## Computed values of electron affinity, band gap and ionisation energy for films with (11-20) faces

The table lists the electron affinity, band gap and ionisation energy of 13 films with (11-20) faces, calculated with PBEsol in VASP. All structures used here had first been relaxed with PBE.

```json
[
  {"crystal": "BN(11-20)", "crystal structure": "wurtzite", "film": "10.2 Å", "electron affinity (eV)": 2.8, "band gap (eV)": 3.96, "ionisation energy (eV)": 6.750},
  {"crystal": "Pb2SeS(11-20)", "crystal structure": "R-3m", "film": "4.3 Å", "electron affinity (eV)": 3.2, "band gap (eV)": 1.64, "ionisation energy (eV)": 4.851},
  {"crystal": "SiGe(11-20)", "crystal structure": "wurtzite", "film": "9.9 Å, H-capped", "electron affinity (eV)": 3.3, "band gap (eV)": 1.27, "ionisation energy (eV)": 4.601},
  {"crystal": "LiScS2(11-20)", "crystal structure": "R-3m", "film": "3.7 Å", "electron affinity (eV)": 3.4, "band gap (eV)": 2.85, "ionisation energy (eV)": 6.278},
  {"crystal": "InSb(11-20)", "crystal structure": "wurtzite", "film": "4.7 Å", "electron affinity (eV)": 3.7, "band gap (eV)": 1.38, "ionisation energy (eV)": 5.049},
  {"crystal": "Cd5Te2Se2S(11-20)", "crystal structure": "R3m", "film": "4.5 Å", "electron affinity (eV)": 3.8, "band gap (eV)": 1.94, "ionisation energy (eV)": 5.716},
  {"crystal": "Ga2AsP(11-20)", "crystal structure": "P3m1", "film": "7.9 Å", "electron affinity (eV)": 3.9, "band gap (eV)": 1.50, "ionisation energy (eV)": 5.372},
  {"crystal": "Al2AsP(11-20)", "crystal structure": "P3m1", "film": "7.9 Å", "electron affinity (eV)": 3.9, "band gap (eV)": 1.76, "ionisation energy (eV)": 5.686},
  {"crystal": "AlIn4Sb3As2(11-20)", "crystal structure": "R3m", "film": "9.0 Å", "electron affinity (eV)": 4.0, "band gap (eV)": 0.75, "ionisation energy (eV)": 4.790},
  {"crystal": "Ga2BiSb(11-20)", "crystal structure": "R3m", "film": "8.9 Å", "electron affinity (eV)": 4.1, "band gap (eV)": 0.25, "ionisation energy (eV)": 4.310},
  {"crystal": "Al2GaIn2P5(11-20)", "crystal structure": "R3m", "film": "8.0 Å", "electron affinity (eV)": 4.1, "band gap (eV)": 1.35, "ionisation energy (eV)": 5.481},
  {"crystal": "SiC(11-20)", "crystal structure": "P-6m2", "film": "10.8 Å", "electron affinity (eV)": 4.4, "band gap (eV)": 0.63, "ionisation energy (eV)": 5.083},
  {"crystal": "InAlSb2(11-20)", "crystal structure": "P3m1", "film": "6.8 Å", "electron affinity (eV)": 4.5, "band gap (eV)": 0.51, "ionisation energy (eV)": 4.994}
]
```

Crystals with a higher ionisation energy tend to have a larger band gap as well, though not without exception. The tendency does not hold for Al2GaIn2P5(11-20) and Pb2SeS(11-20). Although Al2GaIn2P5(11-20) has a higher ionisation energy (5.481 eV, compared with 4.851 eV), its band gap is smaller: 1.35 eV against 1.64 eV.

Of the crystals in the table, BN(11-20) has the largest band gap, 3.96 eV, and Ga2BiSb(11-20) the smallest band gap, 0.25 eV. The 4 crystals that contain antimony have a mean band gap of 0.72 eV, the others one of 1.88 eV.